# Calculated refractive index and estimated Vickers hardness of crystals of three elements

The refractive index and estimated Vickers hardness of 18 crystals of three elements were calculated with Quantum ESPRESSO 7.5 at the PBE level and are collected in the table.

| crystal | long-wavelength refractive index | estimated Vickers hardness (GPa) |
|---|---|---|
| B4PN3 (P-43m) | 2.453 | 39.3 |
| B3PN2 (I-4m2) | 2.718 | 37.5 |
| Si5SnC6 (P3m1) | 2.749 | 23.4 |
| InB3N4 (P-43m) | 2.373 | 21.2 |
| Al5GaN6 (R3) | 2.180 | 17.7 |
| Ga3AlN4 (P3m1) | 2.360 | 16.2 |
| SiGe5N8 (I-4) | 2.370 | 16.1 |
| Al2B3As5 (C2) | 3.333 | 10.8 |
| Ga3BP4 (P-43m) | 3.332 | 9.5 |
| Al4AsP3 (Cm) | 2.915 | 6.8 |
| Al4AsP3 (Amm2) | 2.913 | 6.8 |
| Al4AsP3 (P-43m) | 2.901 | 6.8 |
| Al2AsP (P-4m2) | 2.972 | 6.6 |
| Al2AsP (Pm) | 2.972 | 6.6 |
| Al2AsP (R3m) | 2.971 | 6.6 |
| Al4As3P (P-43m) | 3.034 | 6.3 |
| Al4As3P (Amm2) | 3.033 | 6.3 |
| AlInP2 (P-4m2) | 3.084 | 5.8 |

The highest estimated Vickers hardness belongs to B4PN3 (39.3 GPa), the lowest estimated Vickers hardness to AlInP2 (5.8 GPa). Crystals with a higher estimated Vickers hardness tend to have a lower refractive index.

Not every pair fits. Al2B3As5 has an estimated Vickers hardness of 10.8 GPa and Al2AsP (R3m) one of 6.6 GPa, yet the refractive index of Al2B3As5 (3.333) is higher than that of Al2AsP (R3m) (2.971). The mean estimated Vickers hardness is 24.7 GPa for the 6 crystals that contain nitrogen and 8.5 GPa for the others.